Calculated formation energy and band gap of crystals that contain chlorine

For 7 crystals that contain chlorine we calculated the formation energy and band gap with PBE+D3(BJ), using GPAW. The results are collected in the table below.

```
crystal      structure  formation energy (eV/atom)  band gap (eV)
CuCl          I4_1/amd                     -0.3862          1.417
Na2CuBr2Cl        P3m1                     -1.2792          1.580
HfCl4             C2/c                     -1.9599          3.767
AuBiCl4           C2/m                     -0.6740          1.081
Cd2PCl            P3m1                     -0.3485          0.000
Ti2As3P2Cl3         Cm                     -0.5853          0.000
Zr2Cd2P3Cl3       C2/m                     -0.8051          0.794
```

In general, the band gap tends to be smaller where the formation energy is higher. CuCl and Zr2Cd2P3Cl3 depart from this pattern: with -0.3862 eV/atom against -0.8051 eV/atom, CuCl has the higher formation energy, yet its band gap of 1.417 eV is larger than the 0.794 eV found for Zr2Cd2P3Cl3. Crystals that contain phosphorus, of which there are 3, show a mean band gap of 0.265 eV, against 1.961 eV for the rest of the table. The band gaps obtained with PBE+D3(BJ) generally underestimate those found by experiment.